# Table of minimum optical phonon frequency, Poisson's ratio and volume per atom for crystals that contain tellurium

Each row of the table is one of 10 crystals that contain tellurium. The columns give the minimum optical phonon frequency, Poisson's ratio and volume per atom. All entries were obtained with PBEsol in VASP.

| crystal | structure | min. optical phonon at Γ (cm⁻¹) | Poisson's ratio | volume per atom (Å³) |
|---|---|---|---|---|
| ZnPb2TeSe2 | I4/mmm | −63.6 | 0.327 | 26.5 |
| AlAgTe2 | Amm2 | 16.7 | 0.378 | 30.3 |
| In3AgP2Te2 | P-4m2 | 26.1 | 0.338 | 29.0 |
| MgCdHgTe3 | Imm2 | 26.1 | 0.351 | 34.1 |
| MgHgTeSe | Pmm2 | 27.5 | 0.360 | 30.6 |
| Tl2CuAgTe4 | I-4 | 32.9 | 0.350 | 32.3 |
| Pb4Te2SeS | C2/m | 37.7 | 0.261 | 30.1 |
| SrPdTe | I4_1md | 46.6 | 0.338 | 26.3 |
| BeCdTeSe | Pmm2 | 64.4 | 0.312 | 24.8 |
| Be4TeSe3 | P-43m | 116.0 | 0.225 | 18.2 |

MgCdHgTe3 has the largest volume per atom of the table, 34.1 Å³. Be4TeSe3 has the smallest, 18.2 Å³. Crystals with a larger volume per atom mostly have a higher Poisson's ratio as well. Compare Pb4Te2SeS with SrPdTe. Pb4Te2SeS has the larger volume per atom of the two, 30.1 Å³ against 26.3 Å³. Its Poisson's ratio is still lower, 0.261 against 0.338. This pair is an exception. The tendency also fails for MgCdHgTe3 relative to AlAgTe2. Here MgCdHgTe3 is the crystal with the larger volume per atom, 34.1 Å³ as opposed to 30.3 Å³. Its Poisson's ratio, however, is lower than that of AlAgTe2, with 0.351 as opposed to 0.378. The phonon table lists imaginary frequencies as negative numbers. Each such entry shows that the structure is not stable in this form.